**Calculated ionisation energy, minimum direct gap and electron affinity for films that contain tellurium**

Using GPAW 26.7.0 and HSE06@PBE, the ionisation energy, minimum direct gap and electron affinity were calculated for 12 films that contain tellurium, as listed in the table below. Each crystal structure had first been relaxed with r2SCAN, and these calculations build on that.

| crystal | crystal structure | film | ionisation energy (eV) | minimum direct gap (eV) | electron affinity (eV) |
|---|---|---|---|---|---|
| GaTlTe2(100) | I4/mcm | 8.4 Å | 5.8 | 1.44 | 4.481 |
| Pb4Te3S(100) | C2/m | 21.8 Å | 5.3 | 1.23 | 4.163 |
| GeSnTeSe(11-20) | R3m | 10.5 Å | 4.9 | 1.03 | 4.005 |
| AgInTe2(110) | I-42d | 9.1 Å | 5.7 | 1.77 | 3.887 |
| SnPbTeSe(11-20) | R3m | 6.6 Å | 4.7 | 1.11 | 3.840 |
| ZnCdTe2(010) | Cm | 11.1 Å | 5.7 | 2.17 | 3.498 |
| TlAgTe(010) | Pnma | 9.7 Å | 4.9 | 1.57 | 3.421 |
| ZnCdTeSe(11-20) | R3m | 4.3 Å | 6.1 | 2.87 | 3.240 |
| YTeCl(11-20) | P6_3mc | 4.2 Å | 6.1 | 2.93 | 3.223 |
| MgZn2Te3(11-20) | P3m1 | 4.4 Å | 6.1 | 3.34 | 2.748 |
| K2Te(111) | antifluorite | 9.5 Å | 4.0 | 2.79 | 1.303 |
| BaTeO3(001) | P2_1/m | 6.8 Å | 6.2 | 5.14 | 1.195 |

GaTlTe2(100) has the largest electron affinity in the table, at 4.481 eV, and BaTeO3(001) the smallest, at 1.195 eV. The minimum direct gap mostly falls as the electron affinity rises. It does not hold for GaTlTe2(100) and GeSnTeSe(11-20). Here the crystal with the larger electron affinity, GaTlTe2(100) (4.481 eV against 4.005 eV), is also the one whose minimum direct gap is larger (1.44 eV against 1.03 eV). The same break in the trend shows up for YTeCl(11-20) and K2Te(111). Although YTeCl(11-20) has the larger electron affinity of the two (3.223 eV versus 1.303 eV), its minimum direct gap (2.93 eV) is larger than that of K2Te(111) (2.79 eV).